Crystals of the WC type compared by volume per atom and density

We calculated the volume per atom and density of 13 crystals of the WC type with r2SCAN. The calculations used the unnamed code. The table gives the results. The mean atomic mass is not a calculated result. It follows from the formula.

```
crystal  volume per atom (Å³)  mean atomic mass (u)  density (g/cm³)
SiC                     8.982                  20.0            3.706
VS                     13.131                  41.5            5.248
AlRh                   13.950                  64.9            7.730
MgRu                   15.129                  62.7            6.880
MoAs                   16.144                  85.4            8.788
LiAg                   16.256                  57.4            5.864
AlP                    16.628                  29.0            2.894
NbAs                   17.599                  83.9            7.918
InPd                   18.343                 110.6           10.014
InP                    21.602                  72.9            5.604
HfTe                   23.447                 153.0           10.839
ZrTe                   24.260                 109.4            7.489
YTe                    29.633                 108.3            6.066
```

Crystals with a larger volume per atom tend to have a higher mean atomic mass. An exception is AlP. Its volume per atom of 16.628 Å³ is larger than the 13.950 Å³ of AlRh. Its mean atomic mass of 29.0 u is lower than the 64.9 u of AlRh.

InP and MoAs form another counterexample. The volume per atom of InP is larger (21.602 Å³ against 16.144 Å³), while its mean atomic mass is lower (72.9 u against 85.4 u). The largest volume per atom in the table belongs to YTe (29.633 Å³). The smallest volume per atom belongs to SiC (8.982 Å³).